Defect formation energy, outward shift of the neighbours and maximum shift of a host atom of point defects in crystals that contain bromine

The table lists the defect formation energy, outward shift of the neighbours and maximum shift of a host atom of 6 point defects in crystals that contain bromine, as calculated with PET-OMAD-S in UPET 0.3.1.

| crystal | crystal structure | defect | defect formation energy (eV) | mean outward shift of neighbours (Å) | max. shift of a host atom (Å) |
|---|---|---|---|---|---|
| Y2C2IBr | – | Br-on-I antisite, sheet, cell of 24 atoms | −0.7 | 0.0 | 0.0 |
| TlSbPBr | R3m | Sb vacancy, cell of 27 atoms | 2.0 | 0.1 | 0.1 |
| CsCaI2Br | Pmmm | Br-on-I antisite, cell of 30 atoms | −0.5 | −0.1 | 0.1 |
| Ca2CuBr2O2 | – | Ca vacancy, sheet, cell of 27 atoms | 6.2 | 0.2 | 0.2 |
| CsGeBr3 | R3m | Br vacancy, cell of 34 atoms | 1.9 | 0.1 | 0.3 |
| Cu4IBr3 | P-43m | Br vacancy, cell of 31 atoms | 1.9 | −0.9 | 0.9 |

With 6.2 eV, the defect formation energy of the Ca vacancy in Ca2CuBr2O2 is the highest in the table. That of the Br-on-I antisite in Y2C2IBr, −0.7 eV, is the lowest. A larger outward shift of the neighbours is in general accompanied by a higher defect formation energy. An exception is formed by the Br-on-I antisite in Y2C2IBr and the Br vacancy in Cu4IBr3: the Br-on-I antisite in Y2C2IBr has the larger outward shift of the neighbours (0.0 Å against −0.9 Å), yet its defect formation energy is lower (−0.7 eV against 1.9 eV). The mean defect formation energy is 0.2 eV among the 3 crystals that contain iodine and 3.4 eV among the others.